Listed here are the transverse speed of sound and formation energy of 9 crystals of space group R3 that contain oxygen. Each value was computed with MACE-MPA-0 in MACE 0.3.16.

```
crystal      transverse speed of sound (km/s)  formation energy (eV/atom)
CsKSnH6O6                                1.41                       -1.48
Li4Ta3NbO12                              3.42                       -2.82
YScBi2O6                                 2.50                       -2.47
LiHgAs3O6                                1.44                       -1.21
Y3AlO6                                   3.71                       -3.46
KLiNb2O6                                 2.81                       -2.60
LiTaNbAgO6                               2.72                       -2.39
LiAgBi2O6                                1.97                       -1.03
LaAl3O6                                  4.33                       -3.17
```

Of these crystals, LiAgBi2O6 has the highest formation energy, at -1.03 eV/atom. Y3AlO6 has the lowest formation energy, at -3.46 eV/atom. Most pairs of crystals follow one pattern. The one with the higher transverse speed of sound has the lower formation energy. Compare LiAgBi2O6 and CsKSnH6O6. The transverse speed of sound is higher for LiAgBi2O6 (1.97 km/s) than for CsKSnH6O6 (1.41 km/s). The formation energy is higher for LiAgBi2O6 (-1.03 eV/atom) than for CsKSnH6O6 (-1.48 eV/atom).